This table holds calculated change in volume per atom, substitution energy and distance to the site's neighbours for 10 hafnium-doped crystals that contain silicon. The method was PET-MAD-S 1.6, and the program was UPET.

| crystal | crystal structure | defect | change in volume (%) | substitution energy (eV) | mean distance to neighbours (Å) |
|---|---|---|---|---|---|
| Ta2NbSiC2 | I4mm | Hf-doped, cell of 30 atoms | 0.6 | -0.3 | 2.22 |
| WSiGe | I4mm | Hf-doped, cell of 27 atoms | 1.8 | -0.3 | 2.71 |
| ZrSiC2 | P3m1 | Hf-doped, cell of 32 atoms | -0.2 | -0.2 | 2.13 |
| ZrTiSi2Ge2 | P2 | Hf-doped, cell of 24 atoms | -0.5 | 0.2 | 2.81 |
| Sc5Si3 | P6_3/mcm | Hf-doped, cell of 48 atoms | -0.3 | 0.3 | 2.83 |
| Ti2PtIrSi4 | Pm | Hf-doped, cell of 32 atoms | 1.0 | 0.3 | 2.66 |
| TiSi | Cmmm | Hf-doped, cell of 32 atoms | 1.2 | 0.4 | 2.83 |
| Ti3VSi4 | Pmmm | Hf-doped, cell of 32 atoms | 1.4 | 0.4 | 2.83 |
| V3Si | Pm-3n | Hf-doped, cell of 32 atoms | 2.1 | 1.0 | 2.80 |
| YIr2Si2 | P4/nmm | Hf-doped, cell of 30 atoms | -1.1 | 1.2 | 3.13 |

The distance to the site's neighbours hardly separates Hf-doped ZrTiSi2Ge2 (2.81 Å) from Hf-doped V3Si (2.80 Å). The substitution energy does, at 0.2 eV and 1.0 eV. A larger distance to the site's neighbours usually goes with a higher substitution energy in this table. Not all pairs follow the trend. Hf-doped Sc5Si3 has a larger distance to the site's neighbours than Hf-doped V3Si (2.83 Å vs. 2.80 Å). Its substitution energy is lower, though: 0.3 eV vs. 1.0 eV.

Defect energies here are for neutral defects. Atoms are exchanged with the pure elements.